### Results for crystals of two elements: quasiparticle mass enhancements

The following table holds results for 16 crystals of two elements, namely their quasiparticle mass enhancements. These were computed with PBEsol+DMFT in w2dynamics 1.1.5 on the bands of Quantum ESPRESSO 7.5. The crystal structures used here were relaxed beforehand with r2SCAN. The DMFT results are for the paramagnetic state at 600 K. The mean atomic mass in the table is not a result of the calculations. It follows directly from the chemical formula.

```
crystal            mass enhancement  mean atomic mass (u)
CrB2 (P6/mmm)                  2.64                    25
CoGe (P2_13)                   1.37                    66
VS (WC type)                   1.35                    42
VAl (Cmmm)                     1.33                    39
VGe (P2_13)                    1.30                    62
PtRh2 (Immm)                   1.19                   134
TiAl5 (C2/m)                   1.17                    30
Nb2Ru (I4/mmm)                 1.15                    96
RuSi (Pnma)                    1.15                    65
RhSn (P2_13)                   1.10                   111
VIr3 (Cu3Au type)              1.09                   157
CuPd2 (I4/mmm)                 1.09                    92
In3Rh2 (P-3m1)                 1.08                   110
Nb2W (I4/mmm)                  1.06                   123
Ta6Nb (C2/m)                   1.02                   168
TaPd2 (I4/mmm)                 1.01                   131
```

In this table, a higher mean atomic mass mostly goes along with a smaller quasiparticle mass enhancement. CuPd2 and PtRh2 are one counterexample. The mean atomic mass of PtRh2 (134 u) is higher than that of CuPd2 (92 u), but the quasiparticle mass enhancement of PtRh2 (1.19) is larger than that of CuPd2 (1.09).